In this round I calculated band gaps for 13 crystals of space group P-6m2 using VASP with mBJ, and I list the values here. Before these calculations, the structures had been relaxed with PBE+D3(BJ). The mean atomic mass column is taken from the formulas and not from any of the runs.

| crystal | band gap (eV) | mean atomic mass (u) |
|---|---|---|
| AlGa3B4P4N4 | 0.70 | 28.7 |
| AlGa3B4As4N4 | 0.35 | 39.7 |
| Al4B4AsP3N4 | 0.45 | 23.4 |
| InS | 1.63 | 73.4 |
| Al4B4As3PN4 | 0.28 | 28.9 |
| AlBAsN | 0.20 | 31.7 |
| WMoTe2S2 | 0.00 | 99.9 |
| AlBPN | 0.55 | 20.7 |
| WMoSe4 | 0.93 | 99.3 |
| WMoO4 | 0.54 | 57.3 |
| AlBSbN | 0.00 | 43.4 |
| WMoS4 | 1.02 | 68.0 |
| GaBAsN | 0.40 | 42.4 |

The values of band gap do not follow the mean atomic mass in any obvious way. Among the crystals that contain boron, 8 in all, the band gap averages 0.37 eV, against 0.82 eV for the others.